### Calculated lattice parameter a and minimum optical phonon frequency of crystals of space group P-6m2

This table gives calculated lattice parameter a and minimum optical phonon frequency for 10 crystals of space group P-6m2. The calculations used PBE+D3 and were run in CP2K.

| crystal | a (Å) | min. optical phonon at Γ (cm⁻¹) |
|---|---|---|
| Ba2Ag2BiP | 4.79 | 19.86 |
| Ba2Ag2AsP | 4.57 | 64.09 |
| GaInTe2 | 4.25 | 30.34 |
| GaInTeSe | 4.10 | 31.30 |
| GaInSe2 | 3.94 | -41.58 |
| GaSe | 3.81 | 88.70 |
| AlBSbN | 3.48 | -232.35 |
| InBPN | 3.43 | -138.67 |
| GaBPN | 3.21 | 99.13 |
| AlBPN | 3.16 | 50.13 |

The lattice parameter a and the minimum optical phonon frequency show no clear relation in this table. By minimum optical phonon frequency, GaBPN comes out on top with 99.13 cm⁻¹ and AlBSbN at the bottom with -232.35 cm⁻¹. Going down the group, the minimum optical phonon frequency does not change in one direction: AlBPN 50.13 cm⁻¹, GaBPN 99.13 cm⁻¹, InBPN -138.67 cm⁻¹.

Negative values in the table are imaginary frequencies. Where one shows up, the structure is not stable as given.